# Calculated formation energy, lattice parameter a, minimum direct gap and density for crystals of space group I-4

Below are the formation energy, lattice parameter a, minimum direct gap and density of 6 crystals of space group I-4. All values were calculated with revPBE using SIESTA 5.4.2.

| crystal | formation energy (eV/atom) | a (Å) | minimum direct gap (eV) | density (g/cm³) |
|---|---|---|---|---|
| SnCO4 | -1.0067 | 4.880 | 3.074 | 4.01 |
| ZrZnCu2S4 | -0.7842 | 5.509 | 1.399 | 4.04 |
| GeSnO4 | -1.2239 | 5.456 | 2.797 | 3.58 |
| Cu2ZnSnS4 | -0.4153 | 5.550 | 0.151 | 4.26 |
| SnSiO4 | -1.8093 | 5.263 | 3.292 | 3.23 |
| Si5GeN8 | -0.7758 | 6.573 | 3.573 | 3.77 |

Where the formation energy is higher, the density is usually higher too. Compare Si5GeN8 with SnCO4. The formation energy is higher for Si5GeN8 (-0.7758 eV/atom against -1.0067 eV/atom), but the density of Si5GeN8 is lower (3.77 g/cm³ against 4.01 g/cm³). Averaged over the 3 crystals that contain oxygen, the formation energy is -1.3466 eV/atom. The other crystals average -0.6584 eV/atom.